# The electron affinity and band gap of films that contain lead

For 7 films that contain lead, the electron affinity and band gap were calculated with SCAN in VASP, and the results are collected in the following table. The geometries had been obtained in advance by relaxation with r2SCAN.

| crystal | crystal structure | film | electron affinity (eV) | band gap (eV) |
|---|---|---|---|---|
| CdPb4Te4S(11-20) | R3m | 6.6 Å | 4.3 | 0.4 |
| PbO2(001) | rutile | 5.1 Å | 6.2 | 0.4 |
| Ba2SnPbO6(100) | I4/m | 11.8 Å | 5.7 | 0.5 |
| PbSe(001) | rock salt | 12.4 Å | 3.4 | 1.3 |
| ZnPbSeS(10-10) | P6_3mc | 10.2 Å | 4.1 | 1.3 |
| Sn2Pb3S5(010) | C2/m | 11.7 Å | 3.1 | 1.4 |
| MgPbSe2(11-20) | R-3m | 8.1 Å | 3.3 | 2.0 |

Of all entries, the electron affinity of PbO2(001) is the largest, with 6.2 eV. The electron affinity of Sn2Pb3S5(010) is the smallest, with 3.1 eV. The electron affinity and the band gap are broadly related in the opposite sense, a larger electron affinity usually going with a smaller band gap. Comparison of Ba2SnPbO6(100) with CdPb4Te4S(11-20) shows a departure from this pattern. The electron affinity of Ba2SnPbO6(100) is larger (5.7 eV compared with 4.3 eV), whereas its band gap is larger (0.5 eV compared with 0.4 eV). The mean electron affinity is 3.6 eV among the 3 crystals that contain selenium and 4.8 eV among the remaining ones.